Computed outward shift of the neighbours and defect formation energy for point defects in crystals that contain titanium

The table below gives outward shift of the neighbours and defect formation energy for 9 point defects in crystals that contain titanium. All values were obtained from PBE calculations carried out in Quantum ESPRESSO.

| crystal | crystal structure | defect | mean outward shift of neighbours (Å) | defect formation energy (eV) |
|---|---|---|---|---|
| ZrTi2Pb3O9 | Pmm2 | Zr-on-Pb antisite (site 2 of 2), cell of 30 atoms | -0.14 | -2.127 |
| Ti4C3N | R-3m | N-on-C antisite (site 1 of 2), cell of 32 atoms | 0.00 | -1.732 |
| KLaTi2O6 | Amm2 | O vacancy (site 3 of 3), cell of 29 atoms | 0.04 | 4.519 |
| BaTiO3 | P4mm | Ba vacancy, −1% biaxial strain in the (001) plane, cell of 39 atoms | 0.05 | 8.131 |
| TiMo3N4 | P-6m2 | N vacancy (next to 3 Mo and 3 Ti), cell of 31 atoms | 0.06 | 2.724 |
| Hf2TiCN2 | P3m1 | Hf vacancy (next to 6 N), cell of 23 atoms | 0.11 | 3.035 |
| Ti2Ni | antifluorite | Ni-on-Ti antisite, cell of 24 atoms | 0.12 | -0.662 |
| TiIrO4 | Pmmm | Ti vacancy (site 1 of 2), cell of 23 atoms | 0.18 | 10.810 |
| HfTiSi2O8 | I-4m2 | Si vacancy (site 1 of 2), cell of 35 atoms | 0.22 | 13.504 |

Among these crystals, the Si vacancy in HfTiSi2O8 has the highest defect formation energy, 13.504 eV, and the Zr-on-Pb antisite in ZrTi2Pb3O9 the lowest, -2.127 eV. In general, the defect formation energy is higher where the outward shift of the neighbours is larger, with some exceptions. The Ni-on-Ti antisite in Ti2Ni runs against this trend. Its outward shift of the neighbours is larger than that of the O vacancy in KLaTi2O6 (0.12 Å against 0.04 Å), yet its defect formation energy is lower (-0.662 eV against 4.519 eV). A further exception is found for the Hf vacancy in Hf2TiCN2 and the Ba vacancy in BaTiO3: the Hf vacancy in Hf2TiCN2 has the larger outward shift of the neighbours (0.11 Å against 0.05 Å), yet its defect formation energy of 3.035 eV is lower than the value of 8.131 eV for the Ba vacancy in BaTiO3. Averaged over the 5 crystals that contain oxygen, the defect formation energy is 6.967 eV. For the remaining crystals, the average is 0.841 eV. The defects are neutral, and their energies are given for atoms exchanged with the pure elements.